Density of states near the Fermi level and defect formation energy of nitrogen vacancies in crystals that contain nitrogen

Table 1 lists the density of states near the Fermi level and defect formation energy of 11 nitrogen vacancies in crystals that contain nitrogen. I calculated all values with PBE in GPAW.

\begin{tabular}{lrrrr}
\hline
crystal & crystal structure & defect & DOS within 0.4 eV of the Fermi level (states/eV per atom) & defect formation energy (eV) \\
\hline
Zr6CN3 & R3 & N vacancy (site 1 of 3), cell of 29 atoms & 0.59 & 3.51 \\
Ti3Al2MoN2 & P3m1 & N vacancy (next to 3 Mo and 3 Ti), cell of 31 atoms & 0.54 & 2.08 \\
Zr2Hf2N3 & R3m & N vacancy (next to 6 Zr), cell of 27 atoms & 0.48 & 3.59 \\
WMoN2 & P3m1 & N vacancy (site 3 of 4), cell of 31 atoms & 0.41 & 1.09 \\
TaNbVN3 & P3m1 & N vacancy (next to 3 Nb and 3 V), cell of 23 atoms & 0.37 & 3.92 \\
HfTaN2 & P-6m2 & N vacancy, cell of 35 atoms & 0.37 & 2.79 \\
HfNbCN & P4/mmm & N vacancy, cell of 31 atoms & 0.37 & 2.80 \\
HfN & rock salt & N vacancy, cell of 31 atoms & 0.33 & -0.40 \\
TaNb2N3 & P-6m2 & N vacancy (next to 3 Nb and 3 Ta), cell of 23 atoms & 0.28 & 4.49 \\
AlInSbN & R3m & N vacancy, cell of 27 atoms & 0.24 & -0.05 \\
Hf3TiC3N & R3m & N vacancy, cell of 31 atoms & 0.19 & 3.29 \\
\hline
\end{tabular}

Of the crystals in the table, the N vacancy in TaNb2N3 has the highest defect formation energy, 4.49 eV, and the N vacancy in HfN has the lowest, -0.40 eV. The defect formation energies and densities of states near the Fermi level in the table do not vary together in any evident manner. Of the crystals in the table, 3 contain niobium. Their defect formation energy averages 3.74 eV, against 1.99 eV for all others.

I considered neutral defects only, with energies given relative to the pure elements as the reservoirs for added or removed atoms.